**Calculated ionisation energy, mean nearest-neighbour distance and band gap across films that contain strontium**

The values of ionisation energy, mean nearest-neighbour distance and band gap in the table come from PBE calculations in CP2K on 9 films that contain strontium.

```
crystal	crystal structure	film	ionisation energy (eV)	mean nearest-neighbour distance (Å)	band gap (eV)
SrCa2O3(001)	–	14 Å, Sr at the surface	2.697	2.389	2.180
SrSiN2(010)	P2_1/c	3.6 Å	3.022	1.859	1.497
SrO(001)	rock salt	7.8 Å	3.545	2.556	2.495
SrTe(110)	rock salt	14.0 Å	3.644	3.266	1.483
SrTiO3(100)	I4/mcm	11.0 Å	6.270	2.005	2.468
Sr2ICl3(010)	–	13 Å, I at the surface	6.725	2.949	3.730
Sr2BrCl3(010)	–	13 Å, Br at the surface	7.277	2.909	4.434
SrCl2(010)	–	13 Å, Cl at the surface	7.713	2.867	5.000
SrCa2Cl2F4(110)	–	10 Å, Cl at the surface	8.723	2.487	5.481
```

- The band gap reaches its maximum for SrCa2Cl2F4(110) (5.481 eV) and its minimum for SrTe(110) (1.483 eV).
- A larger band gap tends to go with a higher ionisation energy in this set.
- SrCa2O3(001) and SrTe(110) run against this tendency: SrCa2O3(001) has the larger band gap of the two (2.180 eV against 1.483 eV), yet its ionisation energy, 2.697 eV, is lower than that of SrTe(110), 3.644 eV.
- The band gap barely separates SrO(001) (2.495 eV) from SrTiO3(100) (2.468 eV), yet their ionisation energy differs clearly, at 3.545 eV and 6.270 eV.